# Results for films with (001) faces: work function and density of states near the Fermi level

The table lists 13 films with (001) faces with their work function and density of states near the Fermi level, all calculated with SCAN in GPAW 26.7.0. These values rest on structures relaxed earlier with PBE.

```
crystal        crystal structure                     film  work function (eV)  DOS within 0.2 eV of the Fermi level (states/eV per atom)
Ta2Mo(001)                  Fmmm                    6.8 Å               4.749                                                        1.1
BaPtGe(001)                P2_13                   10.3 Å               2.983                                                        0.5
CuAuSn2(001)                Pnnm                    6.5 Å               4.567                                                        0.6
HfSi(001)                   Pnma                   10.5 Å               4.119                                                        0.6
LaLu2Se3(001)                  –   9 Å, Lu at the surface               3.053                                                        0.4
W3Si4As2(001)                  –  12 Å, As at the surface               5.020                                                        0.7
TiSi2(001)                     –   9 Å, Ti at the surface               3.711                                                        0.7
Cd(001)                        –  11 Å, Cd at the surface               4.326                                                        0.4
TiN(001)               rock salt                   10.6 Å               2.834                                                        0.4
Ca2Ag7(001)                 Cmcm                    7.1 Å               4.139                                                        0.3
HfTiSi4(001)                   –   9 Å, Hf at the surface               3.647                                                        0.5
Ta(001)                        –  10 Å, Ta at the surface               3.801                                                        0.8
WSi2(001)                      –  12 Å, Si at the surface               4.638                                                        0.3
```

The work functions do not follow the densities of states near the Fermi level in any clear way in these data. The work function is largest for W3Si4As2(001) (5.020 eV) and smallest for TiN(001) (2.834 eV). Averaged over the 3 crystals that contain titanium, the work function is 3.397 eV. Over the rest it is 4.139 eV.